Density and mean nearest-neighbour distance of crystals of four elements

For 13 crystals of four elements, the density and mean nearest-neighbour distance were computed at the CHGNet 0.3.0 level in the chgnet package and are listed here. The mean atomic mass was not a result of the calculations. It follows from the formula.

```
crystal,structure,density (g/cm³),mean nearest-neighbour distance (Å),mean atomic mass (u)
Ti2ZnNiO6,R3,5.0,1.921,32
Li2Ni3SbO8,R-3m,4.9,1.946,31
NiSnPF,P4/mmm,5.6,2.231,57
BaAg2SnS4,I222,4.8,2.555,75
ScTaPb2O6,Pmm2,8.6,2.092,74
LaFe2BiO6,R3,7.3,2.087,56
SiGeSnO6,P2,3.3,1.701,35
PtIrSiGe,P2_1/m,12.7,2.468,122
NaLiNb2O6,R3,4.3,1.975,31
SrCaSn2O6,P4/mmm,5.6,2.214,46
La2ScFeO6,R-3,6.1,2.114,47
HfTiSiC,R3m,7.6,2.320,67
TiAl2BiO6,R3,6.3,1.964,41
```

At the top of the range for mean nearest-neighbour distance was BaAg2SnS4 with 2.555 Å. At the bottom was SiGeSnO6 with 1.701 Å. In most cases, the crystals with the higher mean atomic mass also showed the larger mean nearest-neighbour distance. An exception to this was found in SiGeSnO6 compared with NaLiNb2O6: 35 u against 31 u for the mean atomic mass, which is higher for SiGeSnO6, but 1.701 Å against 1.975 Å for the mean nearest-neighbour distance, which is smaller for SiGeSnO6.